## Band gap, mean nearest-neighbour distance, formation energy and density in a set of crystals of space group Pmm2 that contain oxygen

The following table contains calculated values: the band gap, mean nearest-neighbour distance, formation energy and density of 11 crystals of space group Pmm2 that contain oxygen, obtained with r2SCAN in GPAW.

```
crystal,band gap (eV),mean nearest-neighbour distance (Å),formation energy (eV/atom),density (g/cm³)
BaCaHf2O6,4.138,2.1731,-3.5703,7.34
Ba2ScTaO6,1.767,2.1588,-3.4192,7.01
BaHf2PbO6,4.038,2.1908,-3.1881,9.13
BaHf2SnO6,3.608,2.1595,-3.1368,8.12
Ti3NbO8,0.000,1.8689,-3.0920,2.90
Ta2O5,2.483,1.9334,-3.0378,8.45
Ba2TiSnO6,2.709,2.1415,-2.9132,6.56
ZrTi2Pb3O9,2.432,2.0147,-2.5841,7.76
ScNbPb2O6,2.708,2.0265,-2.5194,7.74
ZrSnPb2O6,3.173,2.0996,-2.1582,8.46
TiSnPb2O6,2.731,2.0491,-2.0386,8.51
```

The largest band gap is found for BaCaHf2O6 and the smallest for Ti3NbO8. In general, a larger mean nearest-neighbour distance goes together with a larger band gap. An exception is Ba2ScTaO6. Its mean nearest-neighbour distance of 2.1588 Å exceeds the 2.0265 Å of ScNbPb2O6, but its band gap, 1.767 eV, is smaller than that of ScNbPb2O6, 2.708 eV. A mean band gap of 3.928 eV is found for the 3 crystals that contain hafnium, compared with 2.250 eV for the rest.